## Computed density of states near the Fermi level, formation energy and mean nearest-neighbour distance of selected crystals that contain silicon

We report calculated density of states near the Fermi level, formation energy and mean nearest-neighbour distance for 10 crystals that contain silicon. Calculations used PBEsol in the unnamed plane-wave code.

| crystal | structure | DOS within 0.2 eV of the Fermi level (states/eV per atom) | formation energy (eV/atom) | mean nearest-neighbour distance (Å) |
|---|---|---|---|---|
| LaRu2Si2 | I4/mmm | 0.44 | −0.8947 | 2.545 |
| Ta2NbSi2Ge4 | C222 | 0.39 | −0.4295 | 2.602 |
| Si3GeC | Cm | 0.05 | 0.2419 | 2.065 |
| Mg2ZnSi2 | P2/c | 0.26 | 0.0701 | 2.540 |
| Ni3Pd2PtSi3 | Amm2 | 0.24 | −0.6963 | 2.345 |
| W6Si2Ge | P-62m | 0.60 | 0.0380 | 2.576 |
| TiMoSiC | P6_3mc | 0.38 | −0.6262 | 2.227 |
| Ru4SiGe | P4/mmm | 1.28 | 0.0931 | 2.418 |
| Ni3PtSi3Ge | Pm | 0.31 | −0.5650 | 2.319 |
| Si3Ge2C | P3m1 | 0.14 | 0.3195 | 2.145 |

The data show a general trend of mean nearest-neighbour distance rising with density of states near the Fermi level. For Ru4SiGe and Ta2NbSi2Ge4 the trend does not hold: Ru4SiGe has the higher density of states near the Fermi level (1.28 states/eV per atom, 0.39 states/eV per atom for Ta2NbSi2Ge4), and its mean nearest-neighbour distance of 2.418 Å is smaller than the 2.602 Å of Ta2NbSi2Ge4.

Crystals that contain carbon (3 in total) show a mean density of states near the Fermi level of 0.19 states/eV per atom, compared with 0.50 states/eV per atom for the others. The density of states near the Fermi level ranges from 0.05 states/eV per atom for Si3GeC to 1.28 states/eV per atom for Ru4SiGe.